**Results for lithium interstitials: maximum shift of a host atom and maximum gap near the Fermi level**

The table below lists the maximum shift of a host atom and maximum gap near the Fermi level of 6 lithium interstitials, as calculated with r2SCAN in the unnamed plane-wave code.

| crystal | crystal structure | defect | max. shift of a host atom (Å) | max. gap near the Fermi level (eV) |
|---|---|---|---|---|
| SnO2 | P4_2/mnm | Li interstitial, cell of 25 atoms | 0.1 | 1.83 |
| ZrHfGe2O8 | I-4 | Li interstitial, cell of 25 atoms | 0.2 | 4.78 |
| Mg2Cd3Te3Se2 | Cm | Li interstitial, cell of 31 atoms | 0.2 | 1.55 |
| Ti2AlCuO6 | R3 | Li interstitial, cell of 41 atoms | 0.4 | 0.75 |
| NaLiNb2O6 | R3 | Li interstitial, cell of 41 atoms | 0.4 | 3.10 |
| LiGe2N3 | Cmc2_1 | Li interstitial, cell of 37 atoms | 0.8 | 3.37 |

Of the crystals in the table, the Li interstitial in ZrHfGe2O8 has the largest maximum gap near the Fermi level, at 4.78 eV, and the Li interstitial in Ti2AlCuO6 the smallest maximum gap near the Fermi level, at 0.75 eV. No clear connection between the maximum shift of a host atom and the maximum gap near the Fermi level can be seen in these results.